In the following table I have gathered the degree of spin polarisation near the Fermi level, maximum atomic spin moment and density of states near the Fermi level of 7 crystals that contain gold, which were obtained from optB88-vdW calculations carried out in VASP. For the structures, I used geometries that had been relaxed earlier with PBEsol. The mean atomic mass in the table is not a result of the calculations, since it follows directly from the chemical formula.

| crystal | structure | degree of spin polarisation (%) | mean atomic mass (u) | max. spin moment of an atom (μB) | DOS within 0.2 eV of the Fermi level (states/eV per atom) |
|---|---|---|---|---|---|
| LaNi4Au | P-6m2 | 42.49 | 95 | 0.25 | 0.965 |
| VAu2 | Immm | 69.16 | 148 | 1.54 | 1.080 |
| Co3Au | Cu3Au type | 73.58 | 93 | 1.63 | 1.035 |
| Fe6AuPt | P4/mmm | 52.29 | 91 | 2.58 | 1.046 |
| FeAu7 | Fm-3m | 66.06 | 179 | 2.95 | 0.942 |
| Mn2Ni4AuSi | R-3m | 26.60 | 71 | 3.27 | 0.688 |
| CrAu7 | Fm-3m | 23.80 | 179 | 3.79 | 0.311 |

The two ends of the range of degree of spin polarisation near the Fermi level are Co3Au, with the highest degree of spin polarisation near the Fermi level of 73.58 %, and CrAu7, with the lowest degree of spin polarisation near the Fermi level of 23.80 %. There is a tendency in the table for a higher density of states near the Fermi level to go together with a higher degree of spin polarisation near the Fermi level, even if not every crystal fits it.

When LaNi4Au and FeAu7 are compared, the tendency is reversed: LaNi4Au has the higher density of states near the Fermi level, 0.965 states/eV per atom against 0.942 states/eV per atom, yet its degree of spin polarisation near the Fermi level is lower, 42.49 % against 66.06 %. With a density of states near the Fermi level of 1.035 states/eV per atom, Co3Au is very close to Fe6AuPt at 1.046 states/eV per atom, yet the degree of spin polarisation near the Fermi level of Co3Au is 73.58 % compared with 52.29 % for Fe6AuPt.